### Effective electron mass and mean nearest-neighbour distance of crystals that contain zinc from calculation

Using VASP, we computed the effective electron mass and mean nearest-neighbour distance of 16 crystals that contain zinc at the r2SCAN level. The results are listed in the table.

| crystal | structure | electron mass (mₑ) | mean nearest-neighbour distance (Å) |
|---|---|---|---|
| ZnBe2H6 | C222 | 0.553 | 1.443 |
| ZnAgPO4 | I-4 | 0.446 | 1.719 |
| ZnSn2PbO6 | R3 | 0.423 | 2.101 |
| Mg5ZnS6 | C2/m | 0.418 | 2.575 |
| Zn2SiSnO6 | P2_1/c | 0.265 | 1.868 |
| MgZnCd2O4 | Amm2 | 0.202 | 2.018 |
| Zn4TeS3 | Cm | 0.189 | 2.376 |
| ZnCd2S3 | I-4m2 | 0.166 | 2.449 |
| MgZn3Se3S | Pm | 0.160 | 2.426 |
| Zn3Se2S | I-4m2 | 0.147 | 2.400 |
| Zn3BeTe4 | R3m | 0.141 | 2.571 |
| Zn4TeSe2S | Pmm2 | 0.135 | 2.422 |
| ZnCd2Se3 | I-4m2 | 0.102 | 2.564 |
| MgZnHgTe3 | Imm2 | 0.101 | 2.736 |
| Zn3Te2Se | C222 | 0.087 | 2.603 |
| ZnSnAsP | I2_12_12_1 | 0.058 | 2.442 |

A larger effective electron mass is, for most of the crystals, accompanied by a smaller mean nearest-neighbour distance. This trend is not without exceptions. Mg5ZnS6 has a larger effective electron mass than Zn3Se2S (0.418 mₑ against 0.147 mₑ), yet its mean nearest-neighbour distance is larger (2.575 Å against 2.400 Å). These results do not indicate whether each crystal can be prepared, and some of the structures exist only on paper.